Calculations were carried out with SevenNet at the SevenNet-l3i5 level for 14 films with (10-10) faces. The surface energy and mean nearest-neighbour distance obtained are listed below.

| crystal | crystal structure | film | surface energy (J/m²) | mean nearest-neighbour distance (Å) |
|---|---|---|---|---|
| Cr2C(10-10) | P-3m1 | 7.3 Å | 2.996 | 1.9460 |
| Re(10-10) | hcp | 11.9 Å | 2.488 | 2.7205 |
| Zr2TiN3(10-10) | P-3m1 | 10.9 Å | 2.213 | 2.1363 |
| Sc2CO(10-10) | R-3m | 4.6 Å | 2.040 | 2.0623 |
| NbN(10-10) | NiAs type | 10.3 Å | 2.021 | 2.1991 |
| Ti2O(10-10) | CdI2 type | 7.7 Å | 1.544 | 2.0795 |
| Zr2InC(10-10) | P6_3/mmc | 5.8 Å | 1.514 | 2.4295 |
| YAl2N3(10-10) | P-3m1 | 13.4 Å | 1.446 | 1.9463 |
| MgZnO2(10-10) | R-3m | 3.5 Å | 1.391 | 1.9949 |
| Ti6NO(10-10) | P-31c | 8.9 Å | 1.085 | 2.0333 |
| LaInPd2(10-10) | P6_3/mmc | 8.0 Å | 0.992 | 2.7845 |
| ZnO(10-10) | wurtzite | 8.5 Å | 0.841 | 1.9310 |
| RhBi(10-10) | NiAs type | 10.9 Å | 0.699 | 2.7555 |
| MgZnSe2(10-10) | P6_3mc | 7.1 Å | 0.441 | 2.4354 |

The surface energy ranges from 0.441 J/m² for MgZnSe2(10-10) to 2.996 J/m² for Cr2C(10-10). No clear relation between the mean nearest-neighbour distance and the surface energy is apparent in this table. The mean nearest-neighbour distance of Zr2InC(10-10), 2.4295 Å, is close to that of MgZnSe2(10-10), 2.4354 Å. The surface energy, however, is 1.514 J/m² for Zr2InC(10-10) and 0.441 J/m² for MgZnSe2(10-10).